## Calculated elastic constant C12 and volume per atom of crystals of space group I4/mmm that contain nitrogen

Using PET-OMAD-S as implemented in UPET, we computed the elastic constant C12 and volume per atom of 11 crystals of space group I4/mmm that contain nitrogen. The table below summarizes these values.

```
crystal     C12 (GPa)  volume per atom (Å³)
Zr2TiN3           205                11.056
Sc2InN3            81                11.636
YGaIn2N4           91                12.376
Y2Sc2GaN5          64                12.292
ZrTa2Nb2N5        313                10.745
Y2InN3             73                13.789
KCu2BN2           127                11.570
Sc3InN4           107                11.507
YAlIn2N4           93                12.118
Ba2CaN2            20                25.191
RbN2               16                21.747
```

The values of the volume per atom span from 10.745 Å³, found for ZrTa2Nb2N5, to 25.191 Å³, found for Ba2CaN2. The elastic constant C12 and the volume per atom largely run against each other, so a higher elastic constant C12 mostly comes with a smaller volume per atom. Compare YGaIn2N4 with Sc2InN3. The elastic constant C12 is higher for YGaIn2N4 (91 GPa against 81 GPa), but the volume per atom of YGaIn2N4 is larger (12.376 Å³ against 11.636 Å³).